Effective hole mass and minimum direct gap calculated for crystals of three elements

We consider 10 crystals of three elements. Their effective hole mass and minimum direct gap were calculated at the PW91 level with GPAW 26.7.0 and are listed in the table. Relaxation of the crystal structures had been carried out earlier, with PBE. The mean atomic mass is given for reference and follows from the formula, not from the calculations.

```
crystal          structure  mean atomic mass (u)  hole mass (mₑ)  minimum direct gap (eV)
Cu4SeS                Amm2                 60.87             0.3                      0.4
Cu3I2Br               Imm2                 87.39             0.4                      0.5
HgPbS2                P3m1                117.98             0.7                      0.8
GaB2As3               Imm2                 52.68             0.2                      0.8
Al4AsP3                 Cm                 34.47             0.3                      1.7
GaAlN2                  Cm                 31.18             0.6                      2.8
MgPb2Br6             P-3m1                102.01             1.7                      2.9
ZrGeO3                Amm2                 42.37             0.9                      3.1
YAlO3     cubic perovskite                 32.78             0.8                      3.5
Na4BrCl3            I4/mmm                 34.78             1.8                      4.7
```

The effective hole mass and the minimum direct gap broadly rise together: a larger effective hole mass usually goes with a larger minimum direct gap. MgPb2Br6 runs against this trend. Its effective hole mass is larger than that of YAlO3 (1.7 mₑ against 0.8 mₑ), yet its minimum direct gap is smaller (2.9 eV against 3.5 eV). Taking only the 3 crystals that contain bromine, the mean effective hole mass comes to 1.3 mₑ. Over all other entries it is 0.5 mₑ. The effective hole mass ranges from 0.2 mₑ for GaB2As3 to 1.8 mₑ for Na4BrCl3.